We start from a table of 6 crystals of three elements. The columns give the formation energy, elastic constant C11, maximum zone-centre phonon frequency without LO shift and elastic constant C13, which were obtained from PET-OMat-S calculations run in UPET 0.3.1.

```
crystal    structure  formation energy (eV/atom)  C11 (GPa)  max. phonon at Γ, no LO shift (cm⁻¹)  C13 (GPa)
TiMo2N3        P-3m1                     -0.8344        492                                 567.7      215.2
Sc2GaBi3       P-6m2                     -0.2828         51                                 221.7       28.7
Hf6Ga2Mo       P-62m                     -0.2246        149                                 195.9      107.2
Al4GaCu5      P4/mmm                     -0.1254         93                                 353.8      105.9
Ga3In2Sb5        R3m                     -0.1100         71                                 203.1       21.0
Si2GeC3        I-4m2                     -0.0475        445                                 820.8      113.0
```

Of all the crystals listed, TiMo2N3 has the highest elastic constant C11, 492 GPa, while Sc2GaBi3 has the lowest, 51 GPa. Comparing the columns, crystals with a higher elastic constant C13 mostly have a higher elastic constant C11 as well. A departure from this is found for Sc2GaBi3 and Ga3In2Sb5. Although the elastic constant C13 of Sc2GaBi3 is higher (28.7 GPa versus 21.0 GPa), its elastic constant C11 is lower (51 GPa versus 71 GPa).